Calculated work function and density of states near the Fermi level for films that contain phosphorus

Calculated work function and density of states near the Fermi level for 6 films that contain phosphorus. Method PW91, program SIESTA. Structures relaxed beforehand with PBEsol.

```
crystal           crystal structure    film  work function (eV)  DOS within 0.2 eV of the Fermi level (states/eV per atom)
VP(10-10)                 NiAs type   8.0 Å                 4.6                                                        0.9
WP2(100)                       C2/m   7.4 Å                 4.6                                                        0.5
Nb2AsP(100)                    Imm2  10.1 Å                 4.3                                                        0.6
Fe2Ni2AsP(11-20)               R-3m   7.4 Å                 4.3                                                        0.6
BaRh2AsP(100)                  I4mm   4.0 Å                 4.2                                                        1.1
SrSnP(100)                   P4/nmm   6.5 Å                 3.0                                                        0.2
```

In this set, work function does not follow density of states near the Fermi level in any clear way. Range of density of states near the Fermi level: from 0.2 states/eV per atom for SrSnP(100) to 1.1 states/eV per atom for BaRh2AsP(100).